Calculated density, volume per atom and band gap across crystals of four elements

Using VASP with revTPSS, we calculated the density, volume per atom and band gap of 8 crystals of four elements, and the results are collected in the table. Values of mean atomic mass follow from the formula alone.

| crystal | structure | density (g/cm³) | volume per atom (Å³) | band gap (eV) | mean atomic mass (u) |
|---|---|---|---|---|---|
| MgCdSeS | P3m1 | 3.95 | 26.1 | 1.88 | 61.9 |
| Y2AlGa3N6 | Cm | 5.31 | 13.0 | 1.62 | 41.5 |
| AlGaIn2P4 | I-4 | 4.07 | 23.0 | 1.57 | 56.3 |
| ScGaIn2N4 | Cm | 5.76 | 14.4 | 0.79 | 50.0 |
| Cs2InAgBr6 | Fm-3m | 4.74 | 33.9 | 0.34 | 96.8 |
| MgGaB2C2 | Pmm2 | 3.62 | 10.7 | 0.00 | 23.3 |
| TiSnSeO2 | Pmm2 | 5.36 | 17.2 | 0.00 | 55.5 |
| Co2Pt2SiGe3 | Pm | 11.15 | 14.0 | 0.00 | 94.3 |

Sorting by volume per atom shows a tendency: the larger the volume per atom, the higher the mean atomic mass, with some departures. AlGaIn2P4 and Co2Pt2SiGe3 run against this tendency: AlGaIn2P4 has the larger volume per atom of the two (23.0 Å³ against 14.0 Å³), yet its mean atomic mass is lower (56.3 u against 94.3 u).